**Calculated formation energy and band gap of crystals that contain gallium**

Calculations with PBEsol in CP2K 2026.2 gave the formation energy and band gap shown here for 12 crystals that contain gallium. The mean atomic mass is not a calculated result. It follows from the chemical formula. Not all of the crystals listed are necessarily obtainable, and calculations of this kind cannot decide this. Some exist only on paper.

| crystal | structure | mean atomic mass (u) | formation energy (eV/atom) | band gap (eV) |
|---|---|---|---|---|
| Sc2GaInSe6 | P-6m2 | 74.83 | -0.892 | 0.000 |
| AlGaRu4O8 | F-43m | 44.93 | -1.088 | 0.000 |
| Ga5PtW2 | P4/mmm | 113.92 | 0.136 | 0.000 |
| AlGa2Sb3 | C222_1 | 88.62 | -0.104 | 0.462 |
| GaAlN2 | R3m | 31.18 | -1.049 | 2.530 |
| Ga2PbTe4 | I-4m2 | 122.44 | -0.051 | 0.000 |
| ScGaN2 | P4/mmm | 35.67 | -1.091 | 0.000 |
| GaInSb2 | Cc | 107.02 | -0.037 | 0.000 |
| Ga4InN5 | R3m | 46.37 | -0.446 | 0.489 |
| YAlGa2N4 | P-42m | 38.92 | -0.935 | 1.367 |
| LuGaN2 | P4/mmm | 68.18 | -0.940 | 0.000 |
| Sc2AlGaS5O | Cm | 36.29 | -1.626 | 0.648 |

A higher formation energy mostly goes with a higher mean atomic mass in this set. An exception is GaAlN2: its formation energy is higher than that of Sc2AlGaS5O (-1.049 eV/atom against -1.626 eV/atom), but its mean atomic mass is lower (31.18 u against 36.29 u). Splitting the table into the 3 crystals that contain scandium and the rest gives a mean formation energy of -1.203 eV/atom for the first group and -0.502 eV/atom for the second.